## Table of distance to the site's neighbours and change in volume per atom for point defects in crystals that contain zirconium

For 14 point defects in crystals that contain zirconium, the distance to the site's neighbours and change in volume per atom were calculated with PET-MAD-S 1.6+D3(BJ) in UPET and are given in the table.

```
crystal      crystal structure                                                               defect  mean distance to neighbours (Å)  change in volume (%)
Zr2HfSe6                  C2/m                                           Ta-doped, cell of 36 atoms                           2.5937                 -0.98
Zr2TiSe4S2                P3m1                                           Nb-doped, cell of 36 atoms                           2.6043                 -1.42
ZrGeO4                  Pmn2_1                                           Bi-doped, cell of 24 atoms                           2.1718                  2.21
ZrHf3Se4S4                P3m1                                            P-doped, cell of 36 atoms                           2.5123                 -0.11
ZrHfSe2S2                P-3m1                                           As-doped, cell of 24 atoms                           2.6240                 -1.02
Zr2Sn2Se5S3                 Cm                                           Br-doped, cell of 24 atoms                           2.8822                  0.51
Ba2SrZr3O9              P4/mmm                                           La-doped, cell of 30 atoms                           2.8794                 -0.56
Zr2HfTiO8                 Cmmm                                                               25% La                           2.3142                  5.14
ZrPCl                     P3m1  S-doped, +0.8% biaxial strain in the (0001) plane, cell of 27 atoms                           2.5812                 -0.98
ZrSnSe3S                  P3m1   Br-doped, −1% biaxial strain in the (0001) plane, cell of 24 atoms                           2.8129                  0.10
ZrTiSe2S2                 P3m1                       25% As, −3% biaxial strain in the (0001) plane                           2.7710                 -0.57
SrZrO3                    Pnma                                           Ba-doped, cell of 40 atoms                           2.7985                  0.97
ZrHfTi2O8                   Cm                                                             16.7% Pd                           2.0055                  0.51
Zr3Se4S2                    R3                                           Br-doped, cell of 36 atoms                           2.8469                  1.01
```

In this set, the change in volume per atom does not follow the distance to the site's neighbours in any clear way.